## Effective electron mass, band gap and mean nearest-neighbour distance for a set of crystals of three elements

For 16 crystals of three elements, effective electron mass, band gap and mean nearest-neighbour distance were computed with CP2K at the PBE+D3 level and are collected below. Unlike the other columns, the mean atomic mass comes from the formula alone.

| crystal | electron mass (mₑ) | mean atomic mass (u) | band gap (eV) | mean nearest-neighbour distance (Å) |
|---|---|---|---|---|
| HgPbTe2 (R3m) | 0.259 | 166 | 0.309 | 2.911 |
| Al3Sb2As (P3m1) | 0.097 | 67 | 0.404 | 2.577 |
| Zn5SnS6 (P3m1) | 0.891 | 53 | 0.424 | 2.366 |
| B2PN (P-4m2) | 0.292 | 17 | 0.532 | 1.734 |
| Al4SbAs3 (P3m1) | 0.142 | 57 | 0.573 | 2.499 |
| Bi4TeS5 (C2/m) | 0.193 | 112 | 0.666 | 2.817 |
| Hg3SeS2 (C2) | 0.663 | 124 | 0.768 | 2.444 |
| Al6Sb5As (Cm) | 0.125 | 70 | 0.855 | 2.617 |
| CsPbI3 (cubic perovskite) | 0.136 | 144 | 1.086 | 3.439 |
| CdZnS2 (P-4m2) | 0.142 | 60 | 1.400 | 2.400 |
| MgZnSe2 (Cmmm) | 0.150 | 62 | 1.705 | 2.488 |
| Al3InP4 (P-43m) | 0.478 | 40 | 1.810 | 2.402 |
| SnSiO4 (F-43m) | 0.449 | 35 | 2.694 | 1.670 |
| Rb3HI2 (P4/mmm) | 0.460 | 85 | 3.013 | 3.333 |
| Na3HI2 (P4/mmm) | 0.350 | 54 | 3.320 | 2.750 |
| H4NF (P6_3mc) | 1.552 | 6 | 9.105 | 1.150 |

Mean nearest-neighbour distances range from 1.150 Å for H4NF to 3.439 Å for CsPbI3. Where the mean nearest-neighbour distance is larger, the mean atomic mass is usually higher too. This does not hold for Na3HI2 and Hg3SeS2: Na3HI2 has the larger mean nearest-neighbour distance (2.750 Å against 2.444 Å), but its mean atomic mass is lower (54 u against 124 u). With a mean nearest-neighbour distance of 2.444 Å, Hg3SeS2 is close to Al3InP4 (2.402 Å). Their mean atomic masses, however, are 124 u and 40 u.